### Phosphorus-doped crystals: calculated maximum atomic spin moment and distance to the site's neighbours

Listed below are 17 phosphorus-doped crystals together with their maximum atomic spin moment and distance to the site's neighbours. These values were obtained from calculations with r2SCAN performed in the unnamed code.

```
crystal   crystal structure                     defect  max. spin moment of an atom (μB)  mean distance to neighbours (Å)
K2SeS2               Cmc2_1  P-doped, cell of 30 atoms                             0.211                           2.0877
YCuO2                  R-3m  P-doped, cell of 52 atoms                             0.237                           2.0003
ZnO             zinc blende  P-doped, cell of 32 atoms                             0.277                           2.2498
In2Ge2O7              Fd-3m  P-doped, cell of 44 atoms                             0.287                           2.2915
SrAl4O7                C2/c  P-doped, cell of 24 atoms                             0.398                           2.4136
TiO2               P4_2/mnm  P-doped, cell of 24 atoms                             0.399                           2.3888
NbAlO4                 C2/m  P-doped, cell of 48 atoms                             0.424                           2.2757
Ga4GeO8                C2/m  P-doped, cell of 39 atoms                             0.442                           2.2833
LiNbO3                  R-3  P-doped, cell of 40 atoms                             0.443                           2.5828
KYS2                   R-3m  P-doped, cell of 52 atoms                             0.448                           2.8324
Ba2SnO4              I4/mmm  P-doped, cell of 35 atoms                             0.455                           2.4032
MgSe                    R3m  P-doped, cell of 24 atoms                             0.462                           2.5583
Ba2In2O5               Ima2  P-doped, cell of 36 atoms                             0.472                           2.4587
YInO3                   R32  P-doped, cell of 30 atoms                             0.479                           2.7759
MoBi6O12                R-3  P-doped, cell of 38 atoms                             0.481                           2.5990
SrZrO3                 Pnma  P-doped, cell of 40 atoms                             0.485                           2.4691
Ba3MoO6                C2/m  P-doped, cell of 30 atoms                             0.514                           2.6088
```

Crystals with a larger maximum atomic spin moment generally also had a larger distance to the site's neighbours. This did not hold for P-doped SrZrO3 and P-doped KYS2. The maximum atomic spin moment of P-doped SrZrO3, 0.485 μB, exceeded that of P-doped KYS2, 0.448 μB, but the distance to the site's neighbours of P-doped SrZrO3 was smaller, at 2.4691 Å against 2.8324 Å.

The crystals P-doped Ga4GeO8 and P-doped KYS2 had nearly the same maximum atomic spin moment (0.442 μB and 0.448 μB) but clearly different values of distance to the site's neighbours (2.2833 Å and 2.8324 Å). Among these crystals, P-doped YCuO2 had the smallest distance to the site's neighbours (2.0003 Å) and P-doped KYS2 the largest (2.8324 Å).